### Lattice parameter c, density and volume per atom in a set of crystals of space group P31m

For 8 crystals of space group P31m, the lattice parameter c, density and volume per atom were calculated with SevenNet-l3i5+D3(BJ) using SevenNet 0.13.0, and the results are given below. The mean atomic mass is taken from the formula, so it is not an output of the calculations.

```json
[
  {"crystal": "Al5GaN6", "c (Å)": 5.02, "density (g/cm³)": 3.78, "volume per atom (Å³)": 10.580, "mean atomic mass (u)": 24.06},
  {"crystal": "Al3Ga2InN6", "c (Å)": 5.19, "density (g/cm³)": 5.02, "volume per atom (Å³)": 11.552, "mean atomic mass (u)": 34.94},
  {"crystal": "Si5PbC6", "c (Å)": 5.17, "density (g/cm³)": 5.20, "volume per atom (Å³)": 11.178, "mean atomic mass (u)": 34.97},
  {"crystal": "MgZn5O6", "c (Å)": 5.24, "density (g/cm³)": 5.11, "volume per atom (Å³)": 12.112, "mean atomic mass (u)": 37.27},
  {"crystal": "Mg3Zn2CdSe3S3", "c (Å)": 6.58, "density (g/cm³)": 3.82, "volume per atom (Å³)": 23.491, "mean atomic mass (u)": 54.10},
  {"crystal": "Mg3ZnCd2Se3S3", "c (Å)": 6.68, "density (g/cm³)": 3.94, "volume per atom (Å³)": 24.441, "mean atomic mass (u)": 58.02},
  {"crystal": "Al2Ga3InAs6", "c (Å)": 6.65, "density (g/cm³)": 4.82, "volume per atom (Å³)": 23.777, "mean atomic mass (u)": 68.96},
  {"crystal": "AlGa3In2As6", "c (Å)": 6.74, "density (g/cm³)": 5.12, "volume per atom (Å³)": 24.737, "mean atomic mass (u)": 76.28}
]
```

The ranking by volume per atom and the ranking by lattice parameter c are identical for all crystals in the table. AlGa3In2As6 has the largest lattice parameter c in the table, 6.74 Å, and Al5GaN6 has the smallest, 5.02 Å.

These calculations do not show whether all of these crystals can be made, and some of them exist only on paper.